**Computed maximum atomic spin moment and maximum gap near the Fermi level of selected point defects in crystals that contain selenium**

Calculations were carried out with Quantum ESPRESSO 7.5 at the PBE level for 9 point defects in crystals that contain selenium. The maximum atomic spin moment and maximum gap near the Fermi level obtained are listed below.

| crystal | crystal structure | defect | max. spin moment of an atom (μB) | max. gap near the Fermi level (eV) |
|---|---|---|---|---|
| MgZnSeS | Pmm2 | Sb-doped, cell of 32 atoms | 0.21 | 1.040 |
| MoSeS | – | Ta-doped, sheet, cell of 36 atoms | 0.07 | 1.246 |
| BiSbSe3 | – | 25% Mn, sheet | 3.67 | 0.298 |
| MoSe2 | – | 8.33% Fe, sheet | 1.43 | 0.382 |
| SiSeS | – | As-doped, sheet, cell of 36 atoms | 0.11 | 0.300 |
| GaIn3Se2S2 | Pm | Cd-doped, cell of 32 atoms | 0.07 | 1.267 |
| LiCrSeS | R3m | S vacancy, cell of 27 atoms | 3.07 | 0.442 |
| GeAsSe | – | Ge-on-As antisite, sheet, cell of 24 atoms | 0.20 | 0.964 |
| Na2SeO4 | Fddd | Na vacancy, cell of 27 atoms | 0.08 | 3.443 |

- The extremes of the maximum gap near the Fermi level are given by the Na vacancy in Na2SeO4 with 3.443 eV at the upper end and by BiSbSe3 with 25% Mn with 0.298 eV at the lower end.
- A tendency is observed for the maximum gap near the Fermi level to be smaller where the maximum atomic spin moment is larger.
- Sb-doped MgZnSeS goes against this: its maximum atomic spin moment is larger than that of As-doped SiSeS (0.21 μB against 0.11 μB), yet its maximum gap near the Fermi level is larger (1.040 eV against 0.300 eV).